I ran PET-OMat-S+D3(BJ) calculations in UPET 0.3.1 on 11 sheets that contain sulfur to get their mean nearest-neighbour distance and energy above the bulk. The table gives the results.

```
crystal            form  mean nearest-neighbour distance (Å)  energy above the bulk (J/m²)
CaBiS2F    single layer                                2.507                          0.67
Pt4SeS7    single layer                                2.397                          0.61
WMoSe3S        4 layers                                2.468                          0.57
HfSeS          3 layers                                2.583                          0.43
HfS2           2 layers                                2.539                          0.43
InSbS      single layer                                2.636                          0.39
In4Te3S3       2 layers                                2.617                          0.37
TiSn3SeS7  single layer                                2.511                          0.35
BiSbS3         3 layers                                2.733                          0.32
GaIn3Se3S  single layer                                2.546                          0.31
Ga3SeS2        2 layers                                2.370                          0.28
```

As far as I can tell, the mean nearest-neighbour distance and the energy above the bulk vary independently in this table. The mean nearest-neighbour distance hardly differs between CaBiS2F (2.507 Å) and TiSn3SeS7 (2.511 Å), while the energy above the bulk does, 0.67 J/m² against 0.35 J/m².